The following table lists 17 crystals of three elements together with their density and formation energy, values that were obtained from SevenNet-l3i5 calculations carried out in SevenNet 0.13.0.

| crystal | density (g/cm³) | formation energy (eV/atom) |
|---|---|---|
| LuPt4P2 (P4_2/mnm) | 14.560 | -0.76 |
| Fe2WB3 (Amm2) | 10.165 | -0.38 |
| HfTiN (Pmn2_1) | 9.555 | -1.30 |
| HfNbO4 (R-3m) | 8.616 | -2.85 |
| HfTi2N3 (P-3m1) | 8.461 | -1.76 |
| BaTa2O6 (Pbam) | 7.663 | -3.01 |
| GeSnO4 (P2_1/c) | 6.906 | -1.47 |
| AgPO3 (R-3c) | 6.598 | -0.70 |
| Eu3Te2S (P-3m1) | 6.389 | -1.81 |
| InCuO2 (R3m) | 6.122 | -0.88 |
| AlIn3N4 (P-43m) | 6.099 | -0.28 |
| ScAgO2 (R-3m) | 5.397 | -2.28 |
| LaScO3 (R32) | 5.257 | -3.39 |
| Al3GaSb4 (P-43m) | 4.396 | -0.16 |
| NaLi2Sb (Heusler) | 3.289 | -0.58 |
| CaCO3 (Pnma) | 2.576 | -2.28 |
| Na6BrCl5 (Cmmm) | 2.297 | -1.81 |

Of all the crystals listed, Al3GaSb4 shows the highest formation energy (-0.16 eV/atom), while the lowest formation energy belongs to LaScO3 (-3.39 eV/atom). For the crystals considered here, knowing the formation energy says little about the density, as no consistent relation between them can be seen. The mean formation energy is -2.11 eV/atom among the 8 crystals that contain oxygen and -0.98 eV/atom among those that do not.